Calculated values (PBEsol, the unnamed code) of the outward shift of the neighbours, density of states near the Fermi level and maximum shift of a host atom for 18 titanium vacancies follow.

| crystal | crystal structure | defect | mean outward shift of neighbours (Å) | DOS within 0.4 eV of the Fermi level (states/eV per atom) | max. shift of a host atom (Å) |
|---|---|---|---|---|---|
| Ti3Ta3Al2C4 | P-3m1 | Ti vacancy (3-fold site), cell of 47 atoms | 0.0 | 0.36 | 0.056 |
| TiWC2 | P-6m2 | Ti vacancy, cell of 31 atoms | 0.0 | 0.33 | 0.063 |
| TiC | R-3m | Ti vacancy, +3% biaxial strain in the (111) plane, cell of 31 atoms | 0.1 | 0.24 | 0.072 |
| TiTaNb2C4 | P2/m | Ti vacancy, cell of 31 atoms | 0.1 | 0.29 | 0.072 |
| TiNb2Mo4 | Fmm2 | Ti vacancy, cell of 27 atoms | 0.0 | 0.84 | 0.073 |
| Ti2AlN | Cmcm | Ti vacancy, −0.5% biaxial strain in the (10-10) plane, cell of 31 atoms | 0.1 | 0.44 | 0.078 |
| Ti3Se4 | P6_3/m | Ti vacancy, cell of 27 atoms | 0.0 | 0.62 | 0.086 |
| Ti7NbN8 | C2/m | Ti vacancy (site 2 of 4), cell of 31 atoms | 0.1 | 0.38 | 0.089 |
| HfTi2N3 | P-3m1 | Ti vacancy, cell of 23 atoms | 0.1 | 0.33 | 0.095 |
| Hf3Ti2Ga3 | P6_3/mcm | Ti vacancy, cell of 31 atoms | 0.0 | 0.93 | 0.122 |
| HfTi3Si8 | C222 | Ti vacancy (site 2 of 2), cell of 35 atoms | 0.0 | 0.40 | 0.128 |
| TiSi | Pnma | Ti vacancy, cell of 31 atoms | -0.1 | 0.48 | 0.135 |
| ZrTiSiGe | Pm | Ti vacancy (site 4 of 4), cell of 31 atoms | -0.1 | 0.44 | 0.150 |
| Ti3MoSi4 | Pmmm | Ti vacancy (site 1 of 3), −1.5% biaxial strain in the (010) plane, cell of 31 atoms | -0.1 | 0.60 | 0.151 |
| Ti2SiGe | P2_1/m | Ti vacancy (site 4 of 4), cell of 31 atoms | -0.1 | 0.49 | 0.160 |
| TiCu | P4/mmm | Ti vacancy, cell of 31 atoms | -0.1 | 1.16 | 0.202 |
| Hf2Ti5IrSi8 | Pm | Ti vacancy (site 3 of 5), cell of 31 atoms | -0.1 | 0.47 | 0.233 |
| HfTi | Cm | Ti vacancy (site 1 of 3), cell of 35 atoms | 0.0 | 1.22 | 0.343 |

On the whole, as maximum shift of a host atom rises, outward shift of the neighbours falls, with some departures. Compare the Ti vacancy in Ti7NbN8 with the Ti vacancy in Ti3Ta3Al2C4: maximum shift of a host atom 0.089 Å against 0.056 Å, outward shift of the neighbours 0.1 Å against 0.0 Å. The maximum shift of a host atom of the Ti vacancy in Ti7NbN8 is larger, yet its outward shift of the neighbours is larger. The 4 crystals that contain carbon have a mean maximum shift of a host atom of 0.066 Å, the others one of 0.146 Å.